## Crystals of two elements: net spin moment per atom, Fermi velocity, degree of spin polarisation near the Fermi level and density of states near the Fermi level

The table below lists the net spin moment per atom, Fermi velocity, degree of spin polarisation near the Fermi level and density of states near the Fermi level of 10 crystals of two elements, all calculated with PW91 in SIESTA 5.4.2. The crystal structures were relaxed beforehand with PBE.

```
crystal	structure	net moment per atom (μB)	mean Fermi velocity (×10⁵ m/s)	degree of spin polarisation (%)	DOS within 0.2 eV of the Fermi level (states/eV per atom)
FeMo2	Fmmm	0.7	5.3	10.4	0.688
FeNi	WC type	1.7	3.4	61.6	0.838
FePt	WC type	1.6	3.6	60.1	0.899
TaMn	Cmmm	0.3	4.2	32.9	0.990
FePd	WC type	1.6	3.2	72.9	1.009
Co3Ag	I4/mmm	1.3	2.6	77.6	1.326
Ni3Au	Fm-3m	0.4	2.1	71.0	1.425
NiPt	R-3m	0.5	3.0	63.2	1.529
Ni3Pd	Fm-3m	0.6	2.2	75.5	1.593
Ni3Pd	Cmmm	0.6	2.4	81.0	1.690
```

Of all the entries, FeMo2 shows the highest Fermi velocity (5.3 ×10⁵ m/s) and Ni3Au the lowest (2.1 ×10⁵ m/s). Crystals with a higher Fermi velocity tend to have a lower density of states near the Fermi level, though the trend is not strict. The trend breaks for TaMn relative to FeNi, where a higher Fermi velocity (4.2 ×10⁵ m/s rather than 3.4 ×10⁵ m/s) comes with a density of states near the Fermi level that is higher, namely 0.990 states/eV per atom rather than 0.838 states/eV per atom. Along FeNi 3.4 ×10⁵ m/s, FePd 3.2 ×10⁵ m/s, FePt 3.6 ×10⁵ m/s, where a single element is replaced by the next one down its group, the Fermi velocity goes up and down. The mean Fermi velocity is 2.6 ×10⁵ m/s over the 5 crystals that contain nickel and 3.8 ×10⁵ m/s over the others.